Calculated band gap and net spin moment per atom of crystals that contain magnesium

The following values of band gap and net spin moment per atom were calculated for 11 crystals that contain magnesium with HSE06, using VASP. The geometries used here had been relaxed with r2SCAN. The mean atomic mass is derived from the formula of each crystal and is not a calculated quantity.

```
crystal	mean atomic mass (u)	band gap (eV)	net moment per atom (μB)
Mg2FeBr6 (Fm-3m)	65	0.000	0.55
MgNi2O4 (spinel)	29	0.000	0.29
Mg2ZnNiO4 (Pm)	30	2.312	0.25
MgFe4NiO8 (R3m)	31	2.401	1.57
Mg4ZnNi3O8 (P-6m2)	29	2.486	0.00
MgCr4CoO8 (F-43m)	30	4.167	1.07
MgCr2O4 (I4_1/amd)	27	4.459	0.00
Mg3NiO4 (Pm-3m)	24	5.049	0.00
Mg2ZnCoF8 (P-1)	27	5.271	0.25
Mg4Zn2CoNiF16 (P-1)	27	5.285	0.21
Mg2ZnNiF8 (P-1)	27	6.513	0.17
```

The net spin moment per atom and the mean atomic mass generally rise together across the table. The tendency does not hold for Mg2ZnCoF8 and Mg4ZnNi3O8. Although Mg2ZnCoF8 has the larger net spin moment per atom, 0.25 μB compared with 0.00 μB, its mean atomic mass of 27 u is lower than the 29 u of Mg4ZnNi3O8.